## Computed density, minimum direct gap and mean nearest-neighbour distance across crystals of space group C2/m

For 18 crystals of space group C2/m, I calculated density, minimum direct gap and mean nearest-neighbour distance with PBEsol in Quantum ESPRESSO 7.5, and the table collects them. The column for mean atomic mass doesn't depend on the calculations at all, only on the formula.

```json
[
  {"crystal": "Hf3SiO8", "density (g/cm³)": 8.541, "minimum direct gap (eV)": 2.81, "mean nearest-neighbour distance (Å)": 1.9120, "mean atomic mass (u)": 57.63},
  {"crystal": "GaInN2", "density (g/cm³)": 8.010, "minimum direct gap (eV)": 0.47, "mean nearest-neighbour distance (Å)": 2.1702, "mean atomic mass (u)": 53.14},
  {"crystal": "Ta2ZnO6", "density (g/cm³)": 7.947, "minimum direct gap (eV)": 3.93, "mean nearest-neighbour distance (Å)": 1.8783, "mean atomic mass (u)": 58.14},
  {"crystal": "Ge3SnO8", "density (g/cm³)": 6.386, "minimum direct gap (eV)": 1.22, "mean nearest-neighbour distance (Å)": 1.9049, "mean atomic mass (u)": 38.72},
  {"crystal": "ZnSn2O3", "density (g/cm³)": 6.074, "minimum direct gap (eV)": 1.66, "mean nearest-neighbour distance (Å)": 2.1024, "mean atomic mass (u)": 58.47},
  {"crystal": "YSc2InN4", "density (g/cm³)": 5.910, "minimum direct gap (eV)": 1.25, "mean nearest-neighbour distance (Å)": 2.2692, "mean atomic mass (u)": 43.71},
  {"crystal": "Mg2ZnCdSe4", "density (g/cm³)": 5.536, "minimum direct gap (eV)": 0.44, "mean nearest-neighbour distance (Å)": 2.6930, "mean atomic mass (u)": 67.79},
  {"crystal": "YSc6InN8", "density (g/cm³)": 5.174, "minimum direct gap (eV)": 0.33, "mean nearest-neighbour distance (Å)": 2.2269, "mean atomic mass (u)": 36.59},
  {"crystal": "YSc2AlN4", "density (g/cm³)": 4.783, "minimum direct gap (eV)": 1.15, "mean nearest-neighbour distance (Å)": 2.1893, "mean atomic mass (u)": 32.73},
  {"crystal": "ZrO2", "density (g/cm³)": 4.642, "minimum direct gap (eV)": 4.64, "mean nearest-neighbour distance (Å)": 2.0016, "mean atomic mass (u)": 41.07},
  {"crystal": "Ge2OF5", "density (g/cm³)": 4.617, "minimum direct gap (eV)": 3.73, "mean nearest-neighbour distance (Å)": 1.8399, "mean atomic mass (u)": 32.03},
  {"crystal": "Mg3ZnO4", "density (g/cm³)": 4.448, "minimum direct gap (eV)": 3.67, "mean nearest-neighbour distance (Å)": 2.1053, "mean atomic mass (u)": 25.29},
  {"crystal": "Li2AlGaO4", "density (g/cm³)": 4.283, "minimum direct gap (eV)": 5.03, "mean nearest-neighbour distance (Å)": 1.9765, "mean atomic mass (u)": 21.82},
  {"crystal": "Sc3BN4", "density (g/cm³)": 4.167, "minimum direct gap (eV)": 0.93, "mean nearest-neighbour distance (Å)": 2.0216, "mean atomic mass (u)": 25.21},
  {"crystal": "KSc2CuO4", "density (g/cm³)": 3.985, "minimum direct gap (eV)": 2.80, "mean nearest-neighbour distance (Å)": 1.9854, "mean atomic mass (u)": 32.07},
  {"crystal": "Sc2Ti2O7", "density (g/cm³)": 3.467, "minimum direct gap (eV)": 3.84, "mean nearest-neighbour distance (Å)": 1.8695, "mean atomic mass (u)": 27.06},
  {"crystal": "Sc2Si2O7", "density (g/cm³)": 3.399, "minimum direct gap (eV)": 4.57, "mean nearest-neighbour distance (Å)": 1.7135, "mean atomic mass (u)": 23.46},
  {"crystal": "Mg2P2O7", "density (g/cm³)": 3.128, "minimum direct gap (eV)": 5.64, "mean nearest-neighbour distance (Å)": 1.6310, "mean atomic mass (u)": 20.23}
]
```

Mostly, the crystals with a larger minimum direct gap show a smaller mean nearest-neighbour distance. Against the tendency, Mg3ZnO4 and Ge3SnO8 stand the other way round in mean nearest-neighbour distance: Mg3ZnO4 has the larger minimum direct gap (3.67 eV vs. 1.22 eV), but a mean nearest-neighbour distance of 2.1053 Å, which is larger than 1.9049 Å. Another case that goes against the trend is Li2AlGaO4 versus Ge2OF5. Li2AlGaO4 has the larger minimum direct gap (5.03 eV against 3.73 eV), yet its mean nearest-neighbour distance of 1.9765 Å is larger than the 1.8399 Å of Ge2OF5. Of all entries, Mg2ZnCdSe4 shows the largest mean nearest-neighbour distance, 2.6930 Å, and Mg2P2O7 the smallest, 1.6310 Å.